Calculations with PBEsol in GPAW gave the outward shift of the neighbours and maximum shift of a host atom of the 11 point defects in crystals that contain tantalum shown below.

```
crystal     crystal structure                                              defect  mean outward shift of neighbours (Å)  max. shift of a host atom (Å)
TaS2                        –           S-on-Ta antisite, sheet, cell of 36 atoms                                -0.167                          0.196
Li2TaNbS6                  R3   Nb-on-Li antisite (site 2 of 2), cell of 30 atoms                                -0.077                          0.382
Ta2Nb4AsP5                 Cm          Nb vacancy (site 4 of 4), cell of 35 atoms                                -0.068                          0.101
YScTa2O8                   P2  O vacancy (next to 2 Ta and 1 Y), cell of 23 atoms                                -0.042                          0.114
TaNbW5Mo                  R3m                  W-on-Ta antisite, cell of 32 atoms                                -0.019                          0.020
Ta6GeSn                  Pm-3                        Ta vacancy, cell of 31 atoms                                 0.010                          0.218
Ta2Be                  I4/mcm                        Be vacancy, cell of 23 atoms                                 0.015                          0.143
Ta2C                CdI2 type                         C vacancy, cell of 26 atoms                                 0.034                          0.036
TaNb3C4                 P-6m2                        Ta vacancy, cell of 31 atoms                                 0.048                          0.101
Ta2Se5                   Pbam          Se vacancy (site 1 of 3), cell of 27 atoms                                 0.062                          0.808
TaSiC2                    R3m                        Si vacancy, cell of 27 atoms                                 0.342                          0.394
```

At the two ends of the range in maximum shift of a host atom stand the Se vacancy in Ta2Se5, with 0.808 Å, and the W-on-Ta antisite in TaNbW5Mo, with 0.020 Å. Sorting by maximum shift of a host atom gives no consistent order in outward shift of the neighbours.